The minimum direct gaps of 9 crystals that contain silicon are tabulated below. I obtained them from calculations with PBEsol, carried out in Quantum ESPRESSO 7.5. Structural relaxation was done separately, with r2SCAN, before the calculations reported here. The column with the mean atomic mass comes from the formula alone.

\begin{tabular}{lrrr}
\hline
crystal & structure & mean atomic mass (u) & minimum direct gap (eV) \\
\hline
Si2Sn & Imm2 & 58.3 & 0.60 \\
Si5Ge7N16 & P1 & 31.2 & 3.34 \\
HfSiO4 & I4\_1md & 45.1 & 3.39 \\
SiO2 & P6\_222 & 20.0 & 5.83 \\
MgSiSnO5 & Amm2 & 31.4 & 2.67 \\
SiO2 & C222\_1 & 20.0 & 5.70 \\
K2SiF6 & Fm-3m & 24.5 & 7.59 \\
HfSiO4 & Cmmm & 45.1 & 1.88 \\
SiC & P6\_3mc & 20.0 & 3.24 \\
\hline
\end{tabular}

Of all entries, K2SiF6 shows the largest minimum direct gap (7.59 eV), while Si2Sn shows the smallest minimum direct gap (0.60 eV). Mean atomic mass and minimum direct gap broadly move in opposite directions. Most crystals with a higher mean atomic mass have a smaller minimum direct gap. An example against the trend: HfSiO4 (I4_1md) has a higher mean atomic mass than SiC, 45.1 u compared with 20.0 u, and still a larger minimum direct gap, 3.39 eV compared with 3.24 eV.